The table below lists outward shift of the neighbours and maximum shift of a host atom for 17 silicon vacancies, calculated with PET-MAD-S 1.6 in UPET 0.3.1.

| crystal | crystal structure | defect | mean outward shift of neighbours (Å) | max. shift of a host atom (Å) |
|---|---|---|---|---|
| TiCoSi | P-62m | Si vacancy (next to 3 Co and 6 Ti), cell of 26 atoms | -0.11 | 0.209 |
| PtSi | Pnma | Si vacancy, cell of 31 atoms | 0.02 | 0.160 |
| SiGe6Sn | R3m | Si vacancy, cell of 31 atoms | -0.35 | 0.361 |
| NbWMoSi6 | Fmm2 | Si vacancy (next to 3 Mo, 1 Nb, 5 Si and 1 W), cell of 26 atoms | -0.02 | 0.139 |
| Si9GeSn2 | P31m | Si vacancy (next to 1 Ge, 1 Si and 2 Sn), cell of 35 atoms | -0.30 | 0.447 |
| Ti3Pd3Pt2Si8 | Pm | Si vacancy (next to 3 Pd, 2 Pt, 5 Si and 3 Ti), cell of 31 atoms | -0.04 | 0.273 |
| SiGe7 | R3 | Si vacancy, cell of 31 atoms | -0.35 | 1.109 |
| SiC | R3m | Si vacancy (site 5 of 5), cell of 39 atoms | 0.24 | 0.275 |
| Si8GeSn3 | P31m | Si vacancy (next to 1 Ge and 3 Sn), cell of 35 atoms | -0.37 | 0.441 |
| SiGeS4 | I-4 | Si vacancy, cell of 29 atoms | -0.52 | 0.915 |
| Si6SnC | R3m | Si vacancy (next to 3 Si and 1 Sn), cell of 31 atoms | -0.27 | 0.849 |
| ZrSi2 | Cmcm | Si vacancy (next to 2 Si and 6 Zr), cell of 29 atoms | -0.04 | 0.224 |
| Pd6Si2Ge | P-6 | Si vacancy (site 2 of 2), cell of 26 atoms | -0.03 | 0.138 |
| W3Si5Ge | Fmm2 | Si vacancy (next to 3 Ge, 2 Si and 5 W), cell of 26 atoms | -0.03 | 0.208 |
| ZrTi3Si4 | Pm | Si vacancy (site 2 of 4), cell of 31 atoms | -0.02 | 0.154 |
| Sr5Si3 | I4/mcm | Si vacancy (9-fold site), cell of 31 atoms | -0.14 | 0.209 |
| YSi2 | P6/mmm | Si vacancy, cell of 23 atoms | -0.13 | 0.133 |

Sorting by maximum shift of a host atom roughly reverses the order by outward shift of the neighbours, with a larger maximum shift of a host atom usually meaning a smaller outward shift of the neighbours. The tendency breaks for the Si vacancy in SiC and the Si vacancy in YSi2. Although the maximum shift of a host atom of the Si vacancy in SiC (0.275 Å) is larger than that of the Si vacancy in YSi2 (0.133 Å), the outward shift of the neighbours of the Si vacancy in SiC (0.24 Å) is larger than that of the Si vacancy in YSi2 (-0.13 Å).